A survey of band gaps in crystals that contain magnesium

The table summarizes PBEsol results from GPAW for the band gaps of 9 crystals that contain magnesium. Only the mean atomic mass is not computed here. It is fixed by the formula of each crystal.

\begin{tabular}{lrr}
\hline
crystal & band gap (eV) & mean atomic mass (u) \\
\hline
MgZnGe2Te6 (Pm) & 0.0 & 100.05 \\
MgCr4O8 (R-3m) & 0.0 & 27.71 \\
Mg3H3N (Pm-3m) & 3.3 & 12.85 \\
Mg3SeS2 (Immm) & 2.2 & 36.00 \\
LaMg4Si3 (P4/mmm) & 0.0 & 40.05 \\
Mg10ZnAs (Amm2) & 0.0 & 31.95 \\
Ba2MgWO6 (Fm-3m) & 2.8 & 57.88 \\
Mg3Zn4CdO8 (Pm) & 0.8 & 35.93 \\
Mg4Te3Se (P-6m2) & 1.0 & 69.87 \\
\hline
\end{tabular}

The mean atomic mass does not follow the band gap in any clear way across this set. The mean band gap is 0.3 eV among the 3 crystals that contain zinc and 1.6 eV among the rest.